## Calculated maximum gap near the Fermi level, maximum atomic spin moment and substitution energy for point defects in crystals that contain copper

For 8 point defects in crystals that contain copper, the maximum gap near the Fermi level, maximum atomic spin moment and substitution energy given below were obtained from r2SCAN calculations performed in the unnamed plane-wave code.

<table>
<tr><th>crystal</th><th>crystal structure</th><th>defect</th><th>max. gap near the Fermi level (eV)</th><th>max. spin moment of an atom (μB)</th><th>substitution energy (eV)</th></tr>
<tr><td>Cu2WP2Cl2</td><td>–</td><td>Ta-doped, sheet, cell of 28 atoms</td><td>0.477</td><td>0.16</td><td>-1.2</td></tr>
<tr><td>ZnCu2SiS4</td><td>Pmn2_1</td><td>Sb-doped, cell of 32 atoms</td><td>1.108</td><td>0.16</td><td>2.7</td></tr>
<tr><td>CuBC4N4</td><td>P-43m</td><td>Cd-doped, cell of 40 atoms</td><td>3.009</td><td>0.03</td><td>2.3</td></tr>
<tr><td>CuPb2TeO6</td><td>I4/m</td><td>F-doped, cell of 50 atoms</td><td>0.613</td><td>0.65</td><td>-1.8</td></tr>
<tr><td>ScGaCu2O4</td><td>P-3m1</td><td>Hg-doped, cell of 32 atoms</td><td>1.201</td><td>0.09</td><td>4.8</td></tr>
<tr><td>GaCuSe2</td><td>I-42d</td><td>Ti-doped, cell of 32 atoms</td><td>0.382</td><td>0.87</td><td>-0.7</td></tr>
<tr><td>Cu2ZnSnS4</td><td>I-4</td><td>Ta-doped, cell of 32 atoms</td><td>0.733</td><td>0.51</td><td>-0.6</td></tr>
<tr><td>Cu2AgPS4</td><td>Pmn2_1</td><td>Br-doped, cell of 32 atoms</td><td>0.807</td><td>0.19</td><td>0.9</td></tr>
</table>

A larger maximum gap near the Fermi level generally goes with a higher substitution energy in this set. F-doped CuPb2TeO6 and Ti-doped GaCuSe2 depart from this tendency. F-doped CuPb2TeO6 has the larger maximum gap near the Fermi level (0.613 eV against 0.382 eV), yet its substitution energy (-1.8 eV) is lower than that of Ti-doped GaCuSe2 (-0.7 eV). The energies given are for neutral defects, where atoms are exchanged with the pure elements.